# The density of states near the Fermi level, mean nearest-neighbour distance and formation energy of crystals of space group P4mm, as calculated

Listed below are 19 crystals of space group P4mm with their density of states near the Fermi level, mean nearest-neighbour distance and formation energy. All values were calculated with PBEsol in GPAW.

| crystal | DOS within 0.2 eV of the Fermi level (states/eV per atom) | mean nearest-neighbour distance (Å) | formation energy (eV/atom) |
|---|---|---|---|
| Co3Ni3Ru2 | 1.6 | 2.4936 | 0.144 |
| TiVIn3Cu3 | 0.7 | 2.6313 | 0.048 |
| TiNb2CoCu6 | 0.8 | 2.4857 | 0.018 |
| V3InCu3Pd | 0.8 | 2.5939 | 0.015 |
| LiZnAl | 0.4 | 2.7393 | 0.011 |
| Cu2PtRh | 1.2 | 2.5575 | −0.003 |
| MnCo2Ni2Pt3 | 1.4 | 2.5357 | −0.020 |
| Fe3CoNiPt | 1.0 | 2.4823 | −0.042 |
| TaNbW2 | 0.6 | 2.7581 | −0.066 |
| Al2CoAg | 0.4 | 2.5005 | −0.126 |
| Ti2CuRu | 0.9 | 2.5641 | −0.196 |
| Co2Pd2Si5Ge | 0.5 | 2.5072 | −0.251 |
| Ti2Al3Co | 0.8 | 2.6032 | −0.321 |
| LiLaAu4Ge4 | 0.4 | 2.6629 | −0.398 |
| NiPtSiGe | 0.3 | 2.4406 | −0.424 |
| La2Al6AgAu | 0.3 | 2.6702 | −0.562 |
| TiAlNiRu | 0.4 | 2.5551 | −0.658 |
| Al3NiPtIr | 0.3 | 2.5516 | −0.829 |
| KTiO3 | 0.5 | 2.0154 | −2.256 |

- No clear tendency is found when the density of states near the Fermi level is compared with the mean nearest-neighbour distance in this set.
- Of all crystals listed, TaNbW2 has the largest mean nearest-neighbour distance, at 2.7581 Å, and KTiO3 the smallest, at 2.0154 Å.
- Although their mean nearest-neighbour distances are nearly the same, 2.4936 Å for Co3Ni3Ru2 and 2.4823 Å for Fe3CoNiPt, the two differ clearly in density of states near the Fermi level: 1.6 states/eV per atom for Co3Ni3Ru2, 1.0 states/eV per atom for Fe3CoNiPt.